## Computed densities for a set of crystals of space group P-6m2 that contain magnesium

For 12 crystals of space group P-6m2 that contain magnesium, the densities were calculated with PBEsol, using GPAW. The table collects the results. Mean atomic masses are given by the formula of each crystal and are not results of the calculations.

| crystal | density (g/cm³) | mean atomic mass (u) |
|---|---|---|
| CsRbMg2I3Br3 | 4.07 | 88.74 |
| Mg4Te3Se | 4.76 | 69.87 |
| Mg3Au | 5.48 | 67.47 |
| Mg4AuAs3 | 5.02 | 64.87 |
| LuMg6Hf | 4.67 | 62.41 |
| MgGa5 | 5.60 | 62.15 |
| CsMg2TlCl6 | 3.82 | 59.86 |
| Mg4AgAs3 | 4.08 | 53.73 |
| Mg4As2Te | 3.03 | 53.52 |
| Mg4CuAs3 | 3.80 | 48.19 |
| NaMg14Ta | 2.57 | 34.01 |
| LiMg | 1.21 | 15.62 |

- In general, the density is higher where the mean atomic mass is higher, though not in every case.
- The tendency does not hold for CsRbMg2I3Br3 and MgGa5. The mean atomic mass of CsRbMg2I3Br3 is higher (88.74 u against 62.15 u), but its density is lower (4.07 g/cm³ against 5.60 g/cm³).
- CsRbMg2I3Br3 is less dense than MgGa5 although its atoms are heavier. The reason is volume: each atom of CsRbMg2I3Br3 takes up 36.2 Å³, against 18.4 Å³ for MgGa5. Density is mean atomic mass over volume per atom, so the extra room outweighs the extra mass.
- Of all entries, MgGa5 shows the highest density and LiMg the lowest density.